We calculated the volume per atom and formation energy of 11 crystals that contain silicon with AM05, using SIESTA, and the results are collected in the table.

```
crystal,structure,volume per atom (Å³),formation energy (eV/atom)
Hf2SiGe3N8,Pm,13.54,-0.7363
SiGe2Pb,Pmm2,26.75,0.2355
VSiGe,Fdd2,13.33,-0.3855
Hf3WSi2,C2,16.99,-0.6581
Si3N4,P6_3/m,10.56,-1.2512
SiGe10Sn4C,Pm,24.26,0.2505
WSi2,P6_222,13.27,-0.4320
SiSn,R3m,27.36,0.1671
SiGeO4,P-42_1m,8.75,-2.1757
SiGe,zinc blende,21.75,0.0211
MgSiN2,Pna2_1,10.81,-1.3430
```

The formation energy spans from -2.1757 eV/atom for SiGeO4 up to 0.2505 eV/atom for SiGe10Sn4C. If we compare the formation energy with the volume per atom, we find that the two rise together for the most part. One exception is VSiGe compared with Hf3WSi2. Although the formation energy of VSiGe is higher, at -0.3855 eV/atom against -0.6581 eV/atom, its volume per atom of 13.33 Å³ is smaller than the 16.99 Å³ of Hf3WSi2. Another case runs against the tendency. SiGe10Sn4C has a higher formation energy than SiSn, 0.2505 eV/atom compared with 0.1671 eV/atom, but its volume per atom of 24.26 Å³ is smaller than the 27.36 Å³ found for SiSn. The mean formation energy is -1.1102 eV/atom for the 3 crystals that contain nitrogen and -0.3721 eV/atom for all the others.